Volume per atom and density for a set of elemental crystals

The table below lists the volume per atom and density of 7 elemental crystals, all calculated with RPBE in the unnamed code.

| crystal | structure | volume per atom (Å³) | density (g/cm³) |
|---|---|---|---|
| Os | P6_3/mmc | 14.49 | 21.80 |
| Ge | I4_1/amd | 19.82 | 6.08 |
| Ga | Cmce | 21.17 | 5.47 |
| Sn | hcp | 28.56 | 6.90 |
| Ta | diamond | 29.25 | 10.27 |
| Y | P6_3/mmc | 33.98 | 4.34 |
| Cs | fcc | 131.02 | 1.68 |

Among these crystals, Os has the highest density, at 21.80 g/cm³, while Cs has the lowest, at 1.68 g/cm³. A larger volume per atom generally goes along with a lower density in this set. An example of an exception is provided by Ta and Ge. The volume per atom is larger for Ta (29.25 Å³) than for Ge (19.82 Å³), but the density is higher for Ta, at 10.27 g/cm³ against 6.08 g/cm³. Although Ta has the larger volume per atom, it is the denser of the two because its atoms are heavier on average, 180.95 u against 72.63 u for Ge. Since density is the mean atomic mass divided by the volume per atom, this difference in mass accounts for the result.

As a rule, RPBE slightly overestimates volumes, which makes the resulting densities slightly too low.